# Point defects in crystals that contain sulfur, with calculated maximum gap near the Fermi level, distance to the site's neighbours and maximum atomic spin moment

The table below lists the maximum gap near the Fermi level, distance to the site's neighbours and maximum atomic spin moment of 8 point defects in crystals that contain sulfur, all calculated with r2SCAN in VASP.

\begin{tabular}{lrrrrr}
\hline
crystal & crystal structure & defect & max. gap near the Fermi level (eV) & mean distance to neighbours (Å) & max. spin moment of an atom (μB) \\
\hline
Pt2SnS6 & – & Br-doped, sheet, cell of 27 atoms & 0.968 & 2.9043 & 0.40 \\
MnSbS2Br & C2/m & 25\% Cr & 0.605 & 2.6195 & 4.50 \\
Sn2SeS3 & Imm2 & P-doped, cell of 24 atoms & 0.451 & 2.5847 & 0.32 \\
Ge2Se3S & C2 & 16.7\% As & 0.598 & 2.4364 & 0.37 \\
Zn2SeS & P3m1 & Fe-doped, cell of 32 atoms & 0.985 & 2.3844 & 3.45 \\
Mo2SeS3 & – & 8.33\% P, sheet & 1.178 & 2.3817 & 0.16 \\
HfS2 & I-42d & Nb-doped, cell of 30 atoms & 2.006 & 2.3355 & 0.63 \\
CuCSN & P6\_3mc & O-doped, cell of 32 atoms & 1.456 & 1.2110 & 0.34 \\
\hline
\end{tabular}

Taken as a whole, the entries with a larger maximum gap near the Fermi level show a smaller distance to the site's neighbours in most cases. One departure concerns Br-doped Pt2SnS6 and P-doped Sn2SeS3. The maximum gap near the Fermi level is 0.968 eV for Br-doped Pt2SnS6 and 0.451 eV for P-doped Sn2SeS3, while the distance to the site's neighbours is 2.9043 Å and 2.5847 Å respectively, so the distance to the site's neighbours of Br-doped Pt2SnS6 is larger despite the larger maximum gap near the Fermi level.